### Computed elastic constant C13, maximum zone-centre phonon frequency without LO shift, formation energy and Young's modulus across crystals of space group R3m that contain selenium

Calculated values of elastic constant C13, maximum zone-centre phonon frequency without LO shift, formation energy and Young's modulus are given for 10 crystals of space group R3m that contain selenium. The calculations used PET-OMAD-S in UPET 0.3.1.

```json
[
  {"crystal": "Mg3Cd4Se5S2", "C13 (GPa)": 36.2, "max. phonon at Γ, no LO shift (cm⁻¹)": 352.36, "formation energy (eV/atom)": -0.873, "Young's modulus (GPa)": 39},
  {"crystal": "Cd2SnPb2Se5", "C13 (GPa)": 45.5, "max. phonon at Γ, no LO shift (cm⁻¹)": 155.47, "formation energy (eV/atom)": -0.483, "Young's modulus (GPa)": 59},
  {"crystal": "Hg5Te4Se", "C13 (GPa)": 29.5, "max. phonon at Γ, no LO shift (cm⁻¹)": 160.05, "formation energy (eV/atom)": -0.140, "Young's modulus (GPa)": 31},
  {"crystal": "Mg2ZnCd4Se7", "C13 (GPa)": 36.4, "max. phonon at Γ, no LO shift (cm⁻¹)": 305.71, "formation energy (eV/atom)": -0.755, "Young's modulus (GPa)": 40},
  {"crystal": "GeSnTeSe", "C13 (GPa)": 26.9, "max. phonon at Γ, no LO shift (cm⁻¹)": 162.16, "formation energy (eV/atom)": -0.262, "Young's modulus (GPa)": 60},
  {"crystal": "Mg3Hg4Se5S2", "C13 (GPa)": 36.5, "max. phonon at Γ, no LO shift (cm⁻¹)": 345.77, "formation energy (eV/atom)": -0.649, "Young's modulus (GPa)": 36},
  {"crystal": "BeHg3SeS3", "C13 (GPa)": 48.4, "max. phonon at Γ, no LO shift (cm⁻¹)": 597.50, "formation energy (eV/atom)": -0.300, "Young's modulus (GPa)": 41},
  {"crystal": "Mg3Zn4Se5S2", "C13 (GPa)": 35.8, "max. phonon at Γ, no LO shift (cm⁻¹)": 371.39, "formation energy (eV/atom)": -0.937, "Young's modulus (GPa)": 56},
  {"crystal": "Zn4HgTe2Se3", "C13 (GPa)": 34.6, "max. phonon at Γ, no LO shift (cm⁻¹)": 230.11, "formation energy (eV/atom)": -0.457, "Young's modulus (GPa)": 56},
  {"crystal": "Cd2Hg2Te3Se", "C13 (GPa)": 29.9, "max. phonon at Γ, no LO shift (cm⁻¹)": 178.03, "formation energy (eV/atom)": -0.271, "Young's modulus (GPa)": 34}
]
```

Values of Young's modulus range from 31 GPa for Hg5Te4Se to 60 GPa for GeSnTeSe. No clear link between the Young's modulus and the formation energy appears in these data.

Down one group of the periodic table, the Young's modulus decreases step by step: Mg3Zn4Se5S2 56 GPa, Mg3Cd4Se5S2 39 GPa, Mg3Hg4Se5S2 36 GPa. The 5 crystals that contain mercury have a mean Young's modulus of 40 GPa, against 51 GPa for the others.